Films with (11-20) faces and their calculated ionisation energy and surface energy

The table below lists the ionisation energy and surface energy of 10 films with (11-20) faces, all of which were calculated with PBEsol in VASP 6.6.1.

| crystal | crystal structure | film | ionisation energy (eV) | surface energy (J/m²) |
|---|---|---|---|---|
| AlGa2P3(11-20) | P3m1 | 3.9 Å | 5.73 | 0.7 |
| GaAlN2(11-20) | R-3m | 5.9 Å | 4.66 | 2.5 |
| KSbO3(11-20) | R-3 | 10.8 Å | 6.43 | 0.7 |
| Zn2Cd3Se2S3(11-20) | R3m | 8.1 Å | 5.89 | 0.4 |
| Sr2N(11-20) | R-3m | 7.6 Å | 2.19 | 0.6 |
| GaIn3P4(11-20) | R3m | 10.2 Å | 5.22 | 0.7 |
| Zn2CdTe2Se(11-20) | P3m1 | 6.4 Å | 5.40 | 0.3 |
| AlGa2Sb2P(11-20) | P3m1 | 6.3 Å | 4.98 | 0.6 |
| ZnCdHgTe3(11-20) | P3m1 | 9.0 Å | 5.13 | 0.2 |
| NaTaO3(11-20) | R3c | 11.0 Å | 6.54 | 1.2 |

Of all the entries, NaTaO3(11-20) shows the highest ionisation energy, namely 6.54 eV, and Sr2N(11-20) the lowest, namely 2.19 eV. Within this set, the surface energy does not follow the ionisation energy in any recognisable way.